## Calculated density and mean nearest-neighbour distance for crystals of space group P4/mmm that contain oxygen

This brief covers 14 crystals of space group P4/mmm that contain oxygen. The density and mean nearest-neighbour distance in the table come from my PBEsol calculations in VASP 6.6.1.

```
crystal        density (g/cm³)  mean nearest-neighbour distance (Å)
BaMgCd2O4                  6.1                                2.287
MgCdO2                     6.0                                2.262
Sr2HfSnO6                  7.0                                2.202
Ba2SbAsO6                  6.7                                2.196
Ba2Ca2Zn3HgO8              6.1                                2.137
Ti3SnPb2O9                 7.6                                2.117
Ba2Ca2Cu3HgO8              6.2                                2.102
CaEuTi2O6                  5.5                                2.088
Sr2ScAsO6                  5.3                                2.059
Sr2TiFeO6                  5.5                                2.053
Ca2ScVO6                   3.8                                2.042
Sr2CrCoO6                  5.9                                2.022
Ca2TiSiO6                  4.1                                1.964
NbO2F                      4.0                                1.953
```

The mean nearest-neighbour distance and the density tend to rise together in this table. BaMgCd2O4 and Ti3SnPb2O9 do not fit the tendency. With 2.287 Å against 2.117 Å, BaMgCd2O4 has the larger mean nearest-neighbour distance, while its density of 6.1 g/cm³ is lower than the 7.6 g/cm³ of Ti3SnPb2O9. Sr2TiFeO6 and Ca2ScVO6 share almost the same mean nearest-neighbour distance, at 2.053 Å and 2.042 Å, but their density differs, 5.5 g/cm³ for Sr2TiFeO6 and 3.8 g/cm³ for Ca2ScVO6.